Calculations with PBEsol in SIESTA provided the mean nearest-neighbour distance and density of states near the Fermi level of the 19 crystals that contain germanium collected in the following table. Unlike the other quantities, the mean atomic mass is determined by the formula alone and was not calculated.

```
crystal      structure  mean atomic mass (u)  mean nearest-neighbour distance (Å)  DOS within 0.2 eV of the Fermi level (states/eV per atom)
Al2Ge        CdI2 type                 42.20                                2.818                                                      0.410
ZrTiSi2Ge2        F222                 56.75                                2.642                                                      0.350
NbNiSi2Ge2        F222                 58.84                                2.663                                                      0.638
TiGe              R-3m                 60.25                                2.735                                                      0.884
La2PtGeO6          R-3                 64.15                                2.064                                                      0.390
Co3NiGe4            R3                 65.75                                2.379                                                      0.456
TiNbGe2           R-3m                 71.51                                2.578                                                      0.630
HfNb3Si3Ge          Pm                 76.76                                2.534                                                      0.553
W2MoSi4Ge2        C2/m                 80.14                                2.603                                                      0.124
Ca3Hf3Ge2C2      P-4m2                 82.50                                2.441                                                      0.469
Ge3Sn              R3m                 84.15                                2.528                                                      0.053
HfNiSiGe            Pm                 84.47                                2.452                                                      0.516
Pd2Pt2Si3Ge         Pm                 94.99                                2.447                                                      0.243
Ge3Sn5           P-43m                101.43                                2.700                                                      0.053
VWGe              I4mm                102.47                                2.648                                                      0.922
GeSnPbC           Pmm2                102.64                                2.375                                                      0.334
BaGe              Cmcm                104.98                                3.030                                                      0.313
Au4Si3Ge3        P-6m2                109.00                                2.617                                                      0.410
GePb2C             R3m                124.76                                2.439                                                      0.255
```

The values of the mean nearest-neighbour distance span the interval between 2.064 Å, found for La2PtGeO6, and 3.030 Å, found for BaGe. No evident connection between the mean nearest-neighbour distance and the mean atomic mass can be discerned in these data. For HfNiSiGe the mean nearest-neighbour distance is 2.452 Å and for GePb2C it is 2.439 Å, almost the same value, while the mean atomic mass amounts to 84.47 u for the former and 124.76 u for the latter.

Whether each of these crystals can be made is not settled by calculations of this type, and some have so far been described only on paper.